Calculated values of the band gap, ionisation energy, surface energy and electron affinity are presented for 6 films with (10-10) faces. The calculations were carried out with VASP at the r2SCAN level.

| crystal | crystal structure | film | band gap (eV) | ionisation energy (eV) | surface energy (J/m²) | electron affinity (eV) |
|---|---|---|---|---|---|---|
| InN(10-10) | wurtzite | 15.3 Å | 0.288 | 5.222 | 1.447 | 4.93 |
| Cd3TeSe2(10-10) | P6_3mc | 7.6 Å | 1.463 | 5.585 | 0.263 | 4.12 |
| AlP(10-10) | wurtzite | 10.0 Å | 2.183 | 5.926 | 0.923 | 3.74 |
| AlGa5N6(10-10) | P31m | 9.5 Å | 2.420 | 6.108 | 1.977 | 3.69 |
| Mg3Zn2CdTe6(10-10) | P31m | 20.1 Å | 2.218 | 5.766 | 0.300 | 3.55 |
| H4NF(10-10) | P6_3mc | 3.8 Å | 6.482 | 6.970 | 0.184 | 0.49 |

In broad terms, the ionisation energy tends to be higher where the band gap is larger. One exception is Mg3Zn2CdTe6(10-10) relative to AlP(10-10). The band gap is 2.218 eV for Mg3Zn2CdTe6(10-10) and 2.183 eV for AlP(10-10), but the ionisation energy of Mg3Zn2CdTe6(10-10), 5.766 eV, is lower than the 5.926 eV of AlP(10-10). Across the table, the band gap spans from 0.288 eV in InN(10-10) up to 6.482 eV in H4NF(10-10).